Table of lattice parameter a and density for crystals with the fluorite structure

I calculated the lattice parameter a and density of 14 crystals with the fluorite structure with PBE, using VASP 6.6.1, and put the results in the table below. The mean atomic mass isn't a calculated result. It follows directly from the formula.

| crystal | a (Å) | mean atomic mass (u) | density (g/cm³) |
|---|---|---|---|
| AgC2 | 5.20 | 44.0 | 6.25 |
| CsBe2 | 8.20 | 50.3 | 1.81 |
| FeNi2 | 5.41 | 57.7 | 7.26 |
| CsP2 | 7.49 | 65.0 | 3.08 |
| HfB2 | 5.44 | 66.7 | 8.27 |
| WS2 | 5.87 | 82.7 | 8.13 |
| AlIn2 | 6.83 | 85.5 | 5.35 |
| SbSe2 | 6.90 | 93.2 | 5.65 |
| SiTe2 | 6.95 | 94.4 | 5.60 |
| KI2 | 8.31 | 97.6 | 3.40 |
| CuI2 | 7.16 | 105.8 | 5.73 |
| ReBr2 | 6.31 | 115.3 | 9.17 |
| IrRu2 | 5.87 | 131.5 | 12.93 |
| IrSn2 | 6.44 | 143.2 | 10.70 |

- In general, the density goes down as the lattice parameter a goes up. Where the lattice parameter a is larger, the density tends to be lower.
- One case that doesn't fit is IrSn2 compared with AgC2. The lattice parameter a of IrSn2 is 6.44 Å and that of AgC2 is 5.20 Å, but the density of IrSn2 (10.70 g/cm³) is higher than the 6.25 g/cm³ of AgC2.
- CuI2 and AlIn2 break the trend as well. CuI2 has the larger lattice parameter a of the two (7.16 Å vs. 6.83 Å), but its density of 5.73 g/cm³ is higher than the 5.35 g/cm³ I get for AlIn2.
- IrRu2 has the highest density in the table at 12.93 g/cm³, and CsBe2 has the lowest density at 1.81 g/cm³.